Calculated density and mean nearest-neighbour distance of crystals that contain molybdenum

We look at 14 crystals that contain molybdenum. The table gives their density and mean nearest-neighbour distance. The values were calculated in UPET 0.3.1 with PET-MAD-S 1.6+D3(BJ). The mean atomic mass needs no calculation of the crystal. The formula is enough.

```
crystal     structure  density (g/cm³)  mean atomic mass (u)  mean nearest-neighbour distance (Å)
MoSeS          P6_3mc            5.985                  69.0                                2.447
WMoSe3S            Pm            7.548                  91.5                                2.464
W3MoS8          P-6m2            6.976                  75.3                                2.407
WMoSeS3          P3m1            6.795                  75.8                                2.427
Mo4TeSe4S3         Cm            6.329                  77.0                                2.472
Mo3Se2S4           Cm            5.645                  63.8                                2.430
Mo2SeS3        Pmn2_1            5.459                  61.2                                2.424
WMoTe2Se2        P3m1            8.413                 115.5                                2.599
Mo2TeSe3       Pmc2_1            7.021                  92.7                                2.554
Mo4SeS7            Cm            5.223                  57.3                                2.413
MoAsF             R3m            6.475                  63.3                                2.292
TaVWMoO11         R3m            5.237                  45.8                                1.771
NbReMo2S8          Pm            5.590                  60.6                                2.401
MoTeSe          P-3m1            7.265                 100.8                                2.598
```

The density ranges from 5.223 g/cm³ for Mo4SeS7 to 8.413 g/cm³ for WMoTe2Se2. There is a trend. A higher mean atomic mass tends to go with a higher density. Compare MoSeS and MoAsF. The mean atomic mass is higher for MoSeS, 69.0 u against 63.3 u. Still, the density of MoSeS is lower, 5.985 g/cm³ against 6.475 g/cm³. Why is MoSeS less dense than MoAsF, although its atoms are heavier? Its atoms take up more room: 19.14 Å³ per atom against 16.23 Å³. Density is the mean atomic mass divided by the volume per atom, so this explains the result. Split the table in two. The 4 crystals that contain tellurium have a mean density of 7.257 g/cm³. The rest have 6.093 g/cm³.